## Bulk modulus, shear modulus and effective hole mass of crystals of four elements from calculation

The bulk modulus, shear modulus and effective hole mass in this table belong to 14 crystals of four elements and result from calculations with WC in SIESTA.

| crystal | bulk modulus (GPa) | shear modulus (GPa) | hole mass (mₑ) |
|---|---|---|---|
| CsPbBr2Cl (P4/mmm) | 23.7 | 9.56 | 0.15 |
| GaInHgTe4 (I-4) | 30.7 | 16.42 | 0.11 |
| Li2HgSiSe4 (I-42m) | 38.2 | 11.87 | 1.26 |
| Mg2HgTe2Se (P3m1) | 41.5 | 12.23 | 0.20 |
| Zn3Cd2Se2S3 (R3m) | 60.0 | 20.07 | 0.35 |
| MgCdSi2As4 (I-4) | 64.4 | 29.18 | 0.18 |
| Ca6SbAsN2 (Fm-3m) | 64.9 | 56.22 | 0.17 |
| Zn6Te3Se2S (P31m) | 66.4 | 24.39 | 0.25 |
| ZnAlPSe (R3m) | 73.2 | 37.30 | 0.30 |
| BaTi2SnO6 (Amm2) | 93.7 | 60.13 | 0.83 |
| MgZnCd2O4 (P-4m2) | 116.7 | 21.92 | 0.32 |
| Ba2TiPbO6 (Fm-3m) | 150.1 | 89.42 | 1.18 |
| Ba2ZrSnO6 (Fm-3m) | 153.7 | 95.96 | 1.19 |
| TiZn2PbO6 (R3) | 175.6 | 63.15 | 2.05 |

TiZn2PbO6 has the largest effective hole mass in the table, 2.05 mₑ, and GaInHgTe4 has the smallest, 0.11 mₑ. You can see a tendency for the bulk modulus to be higher where the effective hole mass is larger. Li2HgSiSe4 and ZnAlPSe go against the tendency. The effective hole mass of Li2HgSiSe4 is larger (1.26 mₑ, compared with 0.30 mₑ), and still its bulk modulus is lower: 38.2 GPa compared with 73.2 GPa. The 3 crystals that contain titanium have a mean effective hole mass of 1.35 mₑ. The others average 0.41 mₑ.

Not every crystal here is known to exist. Calculations of this kind do not show which ones can be made.